This table collects calculated work function and density of states near the Fermi level for 16 films with (100) faces, obtained with LDA in Quantum ESPRESSO. Structure relaxation had been done separately with PBE.

```
crystal          crystal structure                    film  work function (eV)  DOS within 0.2 eV of the Fermi level (states/eV per atom)
PtSi(100)                     Pnma                  11.3 Å                5.24                                                      0.285
CoNi3Si4(100)                    –  8 Å, Si at the surface                5.21                                                      0.475
PdPtSiGe(100)               Pmn2_1                   7.2 Å                4.95                                                      0.445
TaNbAsP(100)                  Imm2                  10.2 Å                4.93                                                      0.503
NiPdSi2(100)                Pmn2_1                  11.9 Å                4.92                                                      0.392
TiNiSi(100)                   Pnma                  12.3 Å                4.90                                                      0.614
CoNi3Si3Sn(100)                  –  8 Å, Sn at the surface                4.84                                                      0.391
NiIrSi2(100)                Pmn2_1                   3.5 Å                4.79                                                      0.699
TaAl3(100)                       –  8 Å, Al at the surface                4.56                                                      0.535
ZrAl3(100)                       –  8 Å, Al at the surface                4.37                                                      0.697
LaRu2P2(100)                I4/mmm                   8.1 Å                4.37                                                      0.683
TiMoC(100)                   I-4m2                   8.5 Å                4.31                                                      0.820
CaPd2Ge2(100)               I4/mmm                   4.4 Å                4.31                                                      0.739
Ti5Cu3Ag2(100)                   –  8 Å, Ag at the surface                4.05                                                      1.105
TiCu(100)                        –  8 Å, Cu at the surface                3.85                                                      1.026
Y2AlGe2Sn(100)                   –  10 Å, Y at the surface                3.42                                                      0.516
```

The density of states near the Fermi level ranges from 0.285 states/eV per atom for PtSi(100) to 1.105 states/eV per atom for Ti5Cu3Ag2(100). As a tendency, the work function and the density of states near the Fermi level move in opposite directions. The tendency does not hold for NiIrSi2(100) and Y2AlGe2Sn(100). Although NiIrSi2(100) has a larger work function, 4.79 eV against 3.42 eV, its density of states near the Fermi level of 0.699 states/eV per atom is higher than the 0.516 states/eV per atom of Y2AlGe2Sn(100). For the 4 crystals that contain titanium, the mean density of states near the Fermi level is 0.891 states/eV per atom, against 0.530 states/eV per atom for the rest.